This table gives calculated values of the mean nearest-neighbour distance and maximum zone-centre phonon frequency without LO shift for 18 crystals that contain germanium. The calculations used MACE-MPA-0 as implemented in MACE 0.3.16.

| crystal | mean nearest-neighbour distance (Å) | max. phonon at Γ, no LO shift (cm⁻¹) |
|---|---|---|
| GeC2O6 (C222) | 1.427 | 1122.7 |
| ZnGa2GeO6 (I4/m) | 1.896 | 1107.8 |
| NbAlSiGeO8 (I-4m2) | 1.750 | 956.7 |
| Si2GeSnO8 (Cmmm) | 1.841 | 870.1 |
| Si5GeC4 (P3m1) | 1.952 | 834.0 |
| TlGeN2 (P6_3/mmc) | 1.921 | 762.0 |
| GeSn2C2 (R3m) | 2.118 | 658.1 |
| ZrNbGe2O6 (Amm2) | 1.957 | 647.8 |
| Mg2ZnGeO4 (P4mm) | 2.119 | 529.3 |
| Li3Ge (Fm-3m) | 2.697 | 374.0 |
| Ti2V2SiGe (P4mm) | 2.559 | 363.4 |
| Fe2GeSeS2 (Pc) | 2.235 | 352.6 |
| Co2Ni2SiGe3 (Pm) | 2.335 | 332.7 |
| MnMoGe2 (P2_1) | 2.491 | 240.7 |
| Ge2SeS (Pmmn) | 2.597 | 227.1 |
| PtSiGe (I-4m2) | 2.610 | 225.4 |
| PdPtGe2 (Pmn2_1) | 2.513 | 215.8 |
| Au7SiGe (P3m1) | 2.705 | 174.5 |

The mean nearest-neighbour distance ranges from 1.427 Å for GeC2O6 to 2.705 Å for Au7SiGe. As a rule, a higher maximum zone-centre phonon frequency without LO shift goes with a smaller mean nearest-neighbour distance, though the pattern is not strict. One counterexample is Li3Ge, whose maximum zone-centre phonon frequency without LO shift of 374.0 cm⁻¹ is higher than that of MnMoGe2 (240.7 cm⁻¹), although its mean nearest-neighbour distance, 2.697 Å, is larger than the 2.491 Å of MnMoGe2.